We calculated the mean nearest-neighbour distance and density of states near the Fermi level of 9 films with (100) faces. The method was PBE. The program was VASP. The results are collected in the table below.

| crystal | crystal structure | film | mean nearest-neighbour distance (Å) | DOS within 0.2 eV of the Fermi level (states/eV per atom) |
|---|---|---|---|---|
| Ti4CN(100) | Cmmm | 10.6 Å | 2.075 | 0.893 |
| Sn(100) | I4_1/amd | 8.9 Å | 3.058 | 0.532 |
| Al5Co2Rh3(100) | C2/m | 12.0 Å | 2.482 | 0.453 |
| ScAuGe(100) | P4/nmm | 9.5 Å | 2.724 | 0.388 |
| CoPtSiGe(100) | P2_1 | 4.8 Å | 2.379 | 0.874 |
| SnSb(100) | – | 9 Å, Sn at the surface | 3.028 | 0.437 |
| BaNi2P2(100) | I4/mmm | 5.9 Å | 2.441 | 0.636 |
| HfNi2Si2(100) | I4/mmm | 3.8 Å | 2.332 | 0.597 |
| LaCo2SiGe(100) | I4mm | 6.0 Å | 2.391 | 0.810 |

Which crystal has the highest density of states near the Fermi level? The answer is Ti4CN(100), with 0.893 states/eV per atom. The lowest density of states near the Fermi level is found for ScAuGe(100), with 0.388 states/eV per atom. There is a tendency in the table. Crystals with a higher density of states near the Fermi level generally show a smaller mean nearest-neighbour distance. It holds for most crystals, but not necessarily for all. Take Sn(100) and ScAuGe(100) as a counterexample. Their density of states near the Fermi level values are 0.532 states/eV per atom and 0.388 states/eV per atom. Their mean nearest-neighbour distance values are 3.058 Å and 2.724 Å. So Sn(100) has the higher density of states near the Fermi level, but its mean nearest-neighbour distance is larger.